### Crystals that contain oxygen compared by band gap and formation energy

For 9 crystals that contain oxygen, the band gap and formation energy listed here come from calculations with r2SCAN, carried out in VASP 6.6.1.

| crystal | structure | band gap (eV) | formation energy (eV/atom) |
|---|---|---|---|
| NaHSeO4 | P2_1/c | 4.413 | -1.171 |
| K2TaNbO6 | C2 | 4.208 | -2.777 |
| InSbO4 | P3_121 | 2.315 | -1.396 |
| NbV3O10 | Pm | 1.545 | -2.532 |
| HfMoO5 | I4mm | 1.315 | -2.675 |
| Cr3MoO12 | P4mm | 0.000 | -1.530 |
| LaCuO3 | cubic perovskite | 0.000 | -2.280 |
| CsLaP2O7 | P4/mmm | 0.000 | -2.303 |
| Nb2BiSbO10 | Pm | 0.000 | -1.978 |

The highest formation energy in the table belongs to NaHSeO4, at -1.171 eV/atom, while K2TaNbO6 sits at the other end with -2.777 eV/atom. In this set of crystals, the band gap does not appear to depend in any clear way on the formation energy. Taken as a group, the 3 crystals that contain niobium reach an average formation energy of -2.429 eV/atom, whereas the rest average -1.892 eV/atom.